I calculated the distance to the site's neighbours, change in volume per atom and substitution energy of 12 point defects in crystals that contain silicon with LDA, using VASP, and the values are collected below.

| crystal | crystal structure | defect | mean distance to neighbours (Å) | change in volume (%) | substitution energy (eV) |
|---|---|---|---|---|---|
| SrSi2 | P4_132 | Pb-doped, cell of 24 atoms | 2.681 | 3.68 | 0.93 |
| HfSiS | P4/nmm | Pb-doped, −1% biaxial strain in the (001) plane, cell of 24 atoms | 2.834 | 2.56 | 5.21 |
| Si5GeN8 | I-4 | Ga-doped, cell of 28 atoms | 1.908 | 1.93 | 2.85 |
| MgSiO3 | C2/m | F-doped, cell of 30 atoms | 1.877 | 1.80 | 2.91 |
| CoNiSi4 | R-3m | Ga-doped, cell of 24 atoms | 2.527 | 0.87 | 0.52 |
| Ta2Si | I4/mcm | As-doped, cell of 24 atoms | 2.622 | 0.47 | 0.82 |
| SiGe | P3m1 | As-doped, cell of 36 atoms | 2.416 | 0.22 | 0.55 |
| NbSiC2 | P6_3mc | Ta-doped, cell of 32 atoms | 2.059 | 0.04 | -0.12 |
| La3Si3Sb | P-6m2 | Sn-doped, cell of 28 atoms | 2.612 | -0.07 | 0.09 |
| Si5Sn3 | R3m | P-doped, +1.6% biaxial strain in the (0001) plane, cell of 32 atoms | 2.462 | -0.60 | 0.22 |
| ZrTi3Si4 | Pm | W-doped, cell of 32 atoms | 2.612 | -1.74 | 1.75 |
| Si3Sn | R3m | Ga-doped, cell of 28 atoms | 2.365 | -2.08 | -0.26 |

The highest substitution energy I found is that of Pb-doped HfSiS (5.21 eV). The lowest substitution energy is that of Ga-doped Si3Sn (-0.26 eV). Broadly, the substitution energy rises with the change in volume per atom across the table, though not in every case.

An exception to this tendency: Ga-doped CoNiSi4 has a change in volume per atom of 0.87 %, above the -1.74 % of W-doped ZrTi3Si4, but its substitution energy (0.52 eV) is lower than that of W-doped ZrTi3Si4 (1.75 eV). Pb-doped SrSi2 likewise does not follow the tendency when compared with F-doped MgSiO3. Its change in volume per atom is larger (3.68 % versus 1.80 %), but its substitution energy is lower (0.93 eV versus 2.91 eV).

The pure elements serve as the reference for exchanged atoms, and all defects are neutral.